### Outward shift of the neighbours and defect formation energy computed for point defects in crystals that contain silicon

Below are the outward shift of the neighbours and defect formation energy of 10 point defects in crystals that contain silicon. The calculations used PET-MAD-S 1.6 as implemented in UPET.

| crystal | crystal structure | defect | mean outward shift of neighbours (Å) | defect formation energy (eV) |
|---|---|---|---|---|
| SiGe | I-4m2 | Si vacancy (next to 2 Ge and 2 Si), cell of 29 atoms | -0.275 | 3.4 |
| Si2GeC | P3m1 | C vacancy, +2% biaxial strain in the (0001) plane, cell of 35 atoms | -0.259 | -0.1 |
| NbSiC2 | P6_3mc | C vacancy (4-fold site), cell of 31 atoms | -0.179 | 0.6 |
| Ti3NbSi4 | Pmmm | Si vacancy (site 1 of 2), +1% biaxial strain in the (001) plane, cell of 31 atoms | -0.011 | 1.4 |
| Si4GeC3 | P-43m | C vacancy, cell of 63 atoms | 0.004 | 0.3 |
| Al3Pd4Si | R3 | Al-on-Si antisite, cell of 32 atoms | 0.015 | -0.8 |
| Si7Ge | P-43m | Ge-on-Si antisite (next to 1 Ge and 3 Si), cell of 32 atoms | 0.039 | 0.0 |
| CoSi2 | fluorite | Si-on-Co antisite, cell of 24 atoms | 0.154 | 1.4 |
| Pt2Si3 | P6_3/mmc | Pt-on-Si antisite (4-fold site), cell of 30 atoms | 0.374 | -0.6 |
| Si5GeSnC5 | Cm | Si vacancy (site 2 of 5), cell of 35 atoms | 0.404 | 4.4 |

Knowing the outward shift of the neighbours of a crystal in this table tells little about its defect formation energy. Of all entries, the Si vacancy in Si5GeSnC5 has the largest outward shift of the neighbours (0.404 Å) and the Si vacancy in SiGe the smallest outward shift of the neighbours (-0.275 Å). Each defect is neutral, and its energy is taken relative to the pure elements, with which atoms are exchanged.